The table below lists the mean nearest-neighbour distance and work function of 9 films with (11-20) faces. All values were calculated with LDA in SIESTA.

| crystal | crystal structure | film | mean nearest-neighbour distance (Å) | work function (eV) |
|---|---|---|---|---|
| AuPt(11-20) | WC type | 4.2 Å | 2.6304 | 5.28 |
| GeSn2C(11-20) | P3m1 | 5.9 Å | 2.1816 | 4.25 |
| CoNi(11-20) | WC type | 3.7 Å | 2.2855 | 4.58 |
| InAg(11-20) | WC type | 4.8 Å | 2.7773 | 4.42 |
| NiPtTe2(11-20) | R3m | 5.8 Å | 2.4934 | 4.96 |
| Ti2C(11-20) | R-3m | 4.6 Å | 2.0324 | 2.90 |
| Ti(11-20) | hcp | 8.7 Å | 2.7017 | 2.75 |
| Li2AuPt3(11-20) | – | 8 Å, Au at the surface | 2.5566 | 5.14 |
| VP(11-20) | NiAs type | 11.0 Å | 2.3146 | 4.55 |

Knowing the mean nearest-neighbour distance of a crystal in this table says little about its work function. The mean nearest-neighbour distance ranges from 2.0324 Å for Ti2C(11-20) to 2.7773 Å for InAg(11-20).